## Mean nearest-neighbour distance, formation energy and density of crystals of space group R3m

Using the unnamed code at the PBE level, we calculated the mean nearest-neighbour distance, formation energy and density of 10 crystals of space group R3m. The values are listed below. Note the mean atomic mass column: it comes straight from the formula rather than from the calculations.

```
crystal      mean nearest-neighbour distance (Å)  formation energy (eV/atom)  mean atomic mass (u)  density (g/cm³)
CaMg2HgO4                                  2.251                       −2.02                    44            6.085
HfTi4Cr2N7                                 2.116                       −1.30                    41            6.992
LiAgO                                      2.109                       −0.81                    44            5.891
Ti2AlNi2P                                  2.392                       −0.69                    45            5.096
NaAgO                                      2.355                       −0.53                    49            5.087
HfTi2Ta2Si5                                2.570                       −0.31                    78            7.470
Ga4InAs5                                   2.501                       −0.31                    77            5.129
Al4SnC2                                    2.164                        0.08                    36            3.782
Ga2In2Sb3N                                 2.520                        0.22                    94            5.426
In3B4Sb4As3                                2.336                        0.33                    79            5.689
```

The mean atomic mass and the mean nearest-neighbour distance broadly move together. A crystal with a higher mean atomic mass will usually have a larger mean nearest-neighbour distance, though not always. Compare LiAgO with Al4SnC2: LiAgO has the higher mean atomic mass (44 u against 36 u) but the smaller mean nearest-neighbour distance (2.109 Å against 2.164 Å). Of the crystals in the table, HfTi2Ta2Si5 has the largest mean nearest-neighbour distance (2.570 Å) and LiAgO the smallest mean nearest-neighbour distance (2.109 Å).